### The formation energy and volume per atom of crystals that contain hafnium

Using CP2K 2026.2 with PBE, the formation energy and volume per atom were calculated for 10 crystals that contain hafnium, and the table below gives the values.

\begin{tabular}{lrrr}
\hline
crystal & structure & formation energy (eV/atom) & volume per atom (Å³) \\
\hline
Hf2As2S & P-3m1 & -0.81 & 24.26 \\
Zr3HfNb2C3N3 & Pm & -1.28 & 12.05 \\
Hf2Si & I4/mcm & -0.81 & 18.74 \\
Zr2HfSnO8 & C222 & -2.93 & 14.55 \\
ZrHfAsC & P4/mmm & -0.60 & 16.68 \\
Hf2Ni2Sn & P4/mbm & -0.59 & 17.12 \\
HfTiS4 & P-4m2 & -1.18 & 19.32 \\
Zr3HfSe8 & P1 & -1.26 & 24.03 \\
HfTa2C3 & C2/m & -0.87 & 11.43 \\
HfSiGe2O8 & C2 & -2.23 & 17.64 \\
\hline
\end{tabular}

No clear relation between volume per atom and formation energy appears in this table. A mean volume per atom of 13.39 Å³ is found for the 3 crystals that contain carbon, compared with 19.38 Å³ for the others.